### Crystals that contain gold: calculated formation energy and volume per atom

The table below lists 10 crystals that contain gold together with their formation energy and volume per atom, all of which were calculated with PBEsol in VASP.

| crystal | structure | formation energy (eV/atom) | volume per atom (Å³) |
|---|---|---|---|
| Au2HgGeS4 | I-42m | -0.09 | 22.27 |
| CuAg4AuSn4 | Pm | 0.03 | 20.67 |
| Ag7Au2Sn3 | Amm2 | 0.05 | 18.80 |
| InAu3 | Pmmn | -0.14 | 17.89 |
| MgZn2Au3 | P-3m1 | -0.36 | 15.98 |
| Fe6AuSn4 | R-3m | 0.11 | 15.50 |
| CuAu2 | I4/mcm | 0.04 | 15.39 |
| CuAuPt2 | Heusler | 0.08 | 14.78 |
| AlAuPd6 | P4/mmm | -0.35 | 14.67 |
| In2CuAuO4 | C2/m | -1.11 | 14.15 |

Au2HgGeS4 stands out with a volume per atom of 22.27 Å³, the largest in the table, while the volume per atom of In2CuAuO4, at 14.15 Å³, is the smallest. Knowing the formation energy of a crystal in this table tells us little about its volume per atom, since the two are not related in any evident way.